**Crystals that contain palladium: density, mean nearest-neighbour distance and formation energy**

For 18 crystals that contain palladium, we calculated the density, mean nearest-neighbour distance and formation energy. The calculations used PBEsol and were carried out in GPAW. The mean atomic mass comes from the formula alone, not from the calculations.

```
crystal           structure  density (g/cm³)  mean nearest-neighbour distance (Å)  formation energy (eV/atom)  mean atomic mass (u)
CdPdP4                   Pc              5.3                                2.279                      -0.176                    57
Sr2AlPd2               Fdd2              5.8                                2.775                      -0.640                    83
PdAsS                 P2_13              6.8                                2.358                      -0.422                    71
BaGa2CdPd            P4/nmm              7.3                                2.788                      -0.531                    99
PdMoSi         half-Heusler              7.6                                2.536                       0.265                    77
PdSi                   Pnma              7.7                                2.432                      -0.613                    67
Y2ZnPdSn4            P4/mmm              7.9                                3.093                      -0.585                   103
CoNiPd2Si2Ge2            Pm              8.0                                2.358                      -0.460                    66
Pd4Si3Ge             Cmc2_1              8.1                                2.443                      -0.585                    73
NiPdSi                P-62m              8.6                                2.358                      -0.682                    64
ZrCu2Pd              P4/mmm              9.1                                2.684                      -0.137                    81
Pd3PtSi2Ge2          Cmc2_1              9.7                                2.456                      -0.577                    89
MnCo2Pd              P2_1/m             10.1                                2.416                       0.121                    70
Co2Pd             CdI2 type             10.3                                2.468                       0.084                    75
TiFePd6              P4/mmm             10.8                                2.722                      -0.388                    93
CuPd              CsCl type             10.8                                2.571                      -0.106                    85
Pd2PtIrSi2Ge2            Pm             11.0                                2.435                      -0.582                   100
Pd3Pt3Si2Ge             P-6             13.1                                2.474                      -0.688                   115
```

Look down the table, and a pattern appears. A higher mean atomic mass generally goes with a larger mean nearest-neighbour distance. Pd2PtIrSi2Ge2 and ZrCu2Pd go against this tendency. Pd2PtIrSi2Ge2 has the higher mean atomic mass, 100 u against 81 u. Yet its mean nearest-neighbour distance is smaller, 2.435 Å against 2.684 Å. Of all the crystals here, Y2ZnPdSn4 has the largest mean nearest-neighbour distance, at 3.093 Å. CdPdP4 has the smallest, at 2.279 Å.